The table summarizes HSEsol results from the unnamed code for the band gaps of 10 crystals of space group Cm that contain nitrogen. All calculations start from structures that had already been relaxed with PBEsol. The mean atomic mass is not a calculated result but follows directly from the chemical formula.

```
crystal     band gap (eV)  mean atomic mass (u)
AlIn4Sb2N3           0.00                 77.18
ScGa2In3N6           1.87                 51.08
Sc2GaIn2N5           2.79                 45.93
Ga2InBN4             2.25                 40.14
Sc2In2BN5            1.82                 40.04
YGa2BN4              2.31                 36.90
Sc3Al2InN6           2.28                 32.31
AlGa2BN4             4.10                 29.16
ScAl3Ga2N6           4.42                 29.12
ScGa2B3N6            3.73                 25.07
```

The mean atomic mass and the band gap tend to run counter to each other, with a higher mean atomic mass generally accompanied by a smaller band gap. Sc2GaIn2N5 does not fit this tendency: its mean atomic mass is higher than that of Sc2In2BN5 (45.93 u against 40.04 u), yet its band gap is larger (2.79 eV against 1.82 eV).

On average, the band gap comes to 1.83 eV for the 6 crystals that contain indium and to 3.64 eV for the others. Of all entries, ScAl3Ga2N6 shows the largest band gap, 4.42 eV, and AlIn4Sb2N3 the smallest, 0.00 eV.